## Computed density of states near the Fermi level and distance to the site's neighbours for oxygen-doped crystals

Each of the 16 oxygen-doped crystals in the table was calculated with PBEsol using the unnamed code, and the columns give their density of states near the Fermi level and distance to the site's neighbours.

```
crystal   crystal structure                     defect  DOS within 0.4 eV of the Fermi level (states/eV per atom)  mean distance to neighbours (Å)
Hf5N4                  R-3m  O-doped, cell of 36 atoms                                                      0.431                           2.3202
Sc2C              CdI2 type  O-doped, cell of 27 atoms                                                      0.852                           2.2569
ZrN               rock salt  O-doped, cell of 32 atoms                                                      0.313                           2.3594
Si3GeC                   Cm  O-doped, cell of 30 atoms                                                      0.080                           2.1865
HfWGeC                  R3m  O-doped, cell of 28 atoms                                                      0.496                           2.3470
TaC               rock salt  O-doped, cell of 32 atoms                                                      0.297                           2.3643
Zr2Hf3N5               R-3m  O-doped, cell of 30 atoms                                                      0.312                           2.3326
NbAsP                  C2/m  O-doped, cell of 36 atoms                                                      0.215                           1.7502
ScB2                 P6/mmm  O-doped, cell of 24 atoms                                                      0.264                           2.0695
Nb4CN2                I-4m2  O-doped, cell of 35 atoms                                                      0.443                           2.2320
Zr2CN                P4/mmm  O-doped, cell of 32 atoms                                                      0.256                           2.3687
Nb2Cr2CN               P4mm  O-doped, cell of 24 atoms                                                      0.451                           2.1966
ZrTiN2                 P2/m  O-doped, cell of 32 atoms                                                      0.369                           2.2927
TiN               rock salt  O-doped, cell of 32 atoms                                                      0.391                           2.1997
Sc7Cl10                C2/m  O-doped, cell of 34 atoms                                                      0.538                           1.9832
WC                  WC type  O-doped, cell of 36 atoms                                                      0.108                           2.2184
```

The density of states near the Fermi level does not follow the distance to the site's neighbours in any recognisable way here. In distance to the site's neighbours, O-doped Nb2Cr2CN and O-doped WC hardly differ (2.1966 Å against 2.2184 Å). In density of states near the Fermi level, however, they are well apart, at 0.451 states/eV per atom and 0.108 states/eV per atom.